**Calculated band gap, static permittivity and electronic permittivity of crystals that contain bromine**

13 crystals that contain bromine are listed below with their band gap, static permittivity and electronic permittivity. All values were calculated with r2SCAN in the unnamed plane-wave code.

```
crystal,structure,band gap (eV),static relative permittivity,electronic relative permittivity
Ac2PH2Br,P-3m1,1.96,15.3,6.50
AgBr,rock salt,1.29,12.4,5.22
Ag4BrCl3,Pm-3m,1.25,12.0,4.69
Ac2BrClO2,P4mm,4.85,13.3,3.90
Cd3Br4F2,I4/mmm,2.55,13.5,3.04
CsMgBr3,P6_3/mmc,4.94,7.8,2.92
CsBr,CsCl type,5.19,7.2,2.86
Cs2BrCl,P4/mmm,5.43,8.0,2.78
K2Na3Br5,I4/mmm,4.80,8.1,2.59
KBr,rock salt,5.07,4.8,2.45
K4Br3Cl,Pm-3m,5.21,5.1,2.39
K2BrCl,P4/mmm,5.36,5.1,2.34
K4BrCl3,Pm-3m,5.57,5.0,2.30
```

A larger band gap mostly goes with a lower electronic permittivity in this table. Compare Ac2PH2Br and Ag4BrCl3: band gap 1.96 eV against 1.25 eV, electronic permittivity 6.50 against 4.69. Despite the larger band gap, Ac2PH2Br has the higher electronic permittivity. K4BrCl3 has the largest band gap in the table (5.57 eV), and Ag4BrCl3 has the smallest band gap (1.25 eV). The 5 crystals that contain potassium have a mean band gap of 5.20 eV, the others one of 3.43 eV.